The table below lists elastic constant C13 and effective electron mass for 11 crystals of three elements, calculated with PBEsol+D3(BJ) in SIESTA 5.4.2.

```
crystal   structure  C13 (GPa)  electron mass (mₑ)
ZnSnO3          R32     115.18                 0.2
LuAl3O6          R3     104.60                 0.4
Ca2MgO3       P-3m1      71.58                 0.6
Zn5Te2S3      I-4m2      55.15                 0.1
LaAgF4         R-3m      52.60                 0.6
MgCd4Se5      I-4m2      50.23                 0.1
MgZnSe2      P6_3mc      40.39                 0.1
MgZnSe2        P3m1      38.93                 0.1
Al2SbAs         R3m      35.22                 0.1
In2SeS          R3m      20.25                 0.1
GaInSe2         R3m      18.22                 0.1
```

Of all entries, ZnSnO3 shows the highest elastic constant C13 and GaInSe2 the lowest: 115.18 GPa against 18.22 GPa. The table shows a tendency for effective electron mass to be larger where elastic constant C13 is higher. ZnSnO3 and LaAgF4 run against this tendency. ZnSnO3 has the higher elastic constant C13, 115.18 GPa against 52.60 GPa, yet its effective electron mass is smaller: 0.2 mₑ against 0.6 mₑ. The 3 entries that contain oxygen have an average elastic constant C13 of 97.12 GPa, compared with 38.87 GPa for all other entries.